Density, formation energy, density of states near the Fermi level and volume per atom of crystals of two elements

The table below lists the density, formation energy, density of states near the Fermi level and volume per atom of 8 crystals of two elements, calculated with LAK in VASP 6.6.1.

\begin{tabular}{lrrrrr}
\hline
crystal & structure & density (g/cm³) & formation energy (eV/atom) & DOS within 0.2 eV of the Fermi level (states/eV per atom) & volume per atom (Å³) \\
\hline
ScB2 & P6/mmm & 3.6 & -0.850 & 0.3 & 10.20 \\
LaAl2 & cubic Laves & 4.6 & -0.550 & 0.6 & 22.96 \\
InN & WC type & 7.9 & 0.435 & 0.0 & 13.47 \\
AlMo3 & Fm-3m & 8.2 & -0.034 & 0.8 & 15.93 \\
ZrMo2 & cubic Laves & 8.2 & -0.128 & 0.5 & 19.07 \\
Mo2N & R-3m & 9.2 & -0.255 & 0.5 & 12.38 \\
Ta2N & P-31m & 15.2 & -0.956 & 0.3 & 13.67 \\
HfAu2 & I4/mmm & 16.6 & -0.480 & 0.5 & 19.13 \\
\hline
\end{tabular}

The density ranges from 3.6 g/cm³ for ScB2 up to 16.6 g/cm³ for HfAu2. The volume per atom does not appear to follow the density in any clear way across this table. Density follows directly from two quantities, the mean atomic mass and the volume per atom: it is the first divided by the second. Taking the mass in u and the volume in Å³, we multiply by 1.6605 to obtain g/cm³.